## Longitudinal speed of sound, density and Debye temperature of crystals of space group Cmmm

This table lists the longitudinal speed of sound, density and Debye temperature of 11 crystals of space group Cmmm. All values were calculated with PET-OMat-S in UPET 0.3.1.

| crystal | longitudinal speed of sound (km/s) | density (g/cm³) | elastic Debye temperature (K) |
|---|---|---|---|
| GaIn3 | 2.732 | 6.8 | 116.56 |
| Ta3VO8 | 5.917 | 8.3 | 456.77 |
| Ir3RuO8 | 6.259 | 10.2 | 472.90 |
| HfTiC | 6.025 | 8.9 | 479.58 |
| TiW2MoSi8 | 7.215 | 7.4 | 608.33 |
| MnPt7 | 3.753 | 19.2 | 235.66 |
| ZrHfNb2N4 | 6.654 | 9.3 | 509.33 |
| MnNi7 | 5.791 | 8.8 | 474.56 |
| HfTiCo4Si4 | 6.394 | 7.3 | 490.35 |
| TaCrO4 | 6.677 | 7.3 | 523.55 |
| VW3 | 5.058 | 16.1 | 349.77 |

Of the crystals listed, TiW2MoSi8 has the highest longitudinal speed of sound (7.215 km/s) and GaIn3 the lowest (2.732 km/s). Across the table, a higher Debye temperature tends to go with a higher longitudinal speed of sound. HfTiC and Ir3RuO8 are an example where the tendency fails: the Debye temperature of HfTiC is higher (479.58 K against 472.90 K), and still its longitudinal speed of sound, 6.025 km/s, is lower than the 6.259 km/s found for Ir3RuO8.